For 13 nitrogen-doped crystals that contain oxygen, the gap between filled and empty levels and maximum atomic spin moment were calculated with HSEsol. The calculations were performed with the unnamed code, and the results are collected in the table. The geometries were not relaxed in these calculations but had been optimized earlier with PBE.

```
crystal,crystal structure,defect,gap between filled and empty levels (eV),max. spin moment of an atom (μB)
Y2O3,C2/m,"N-doped, cell of 30 atoms",1.9,0.737
Ta2O5,Cmmm,"N-doped, cell of 28 atoms",2.1,0.634
TaNbO5,P2_1/m,"N-doped, cell of 28 atoms",2.6,0.606
LaHf2AgO6,Pmn2_1,"N-doped, cell of 40 atoms",1.8,0.485
MgZn3O4,I222,"N-doped, −1.5% biaxial strain in the (100) plane, cell of 32 atoms",1.4,0.575
Ba2SrHf3O9,Cmmm,"N-doped, cell of 30 atoms",2.3,0.659
Mg4ZnO5,R-3m,"N-doped, cell of 40 atoms",0.0,0.562
SnSO,P2_13,"N-doped, cell of 48 atoms",0.5,0.702
ZrHf3O8,P1,"N-doped, cell of 24 atoms",2.6,0.650
TiO2,Pnnm,"N-doped, −1.5% biaxial strain in the (100) plane, cell of 48 atoms",2.3,0.634
Sc2GaInO6,Cm,"N-doped, cell of 30 atoms",2.6,0.616
In2PO5,P-1,"N-doped, cell of 32 atoms",1.2,0.072
SiO2,I-42d,"N-doped, cell of 24 atoms",2.8,0.550
```

The gap between filled and empty levels does not follow the maximum atomic spin moment in any clear way for these crystals. The largest maximum atomic spin moment in the table is found for N-doped Y2O3, at 0.737 μB, and the smallest for N-doped In2PO5, at 0.072 μB.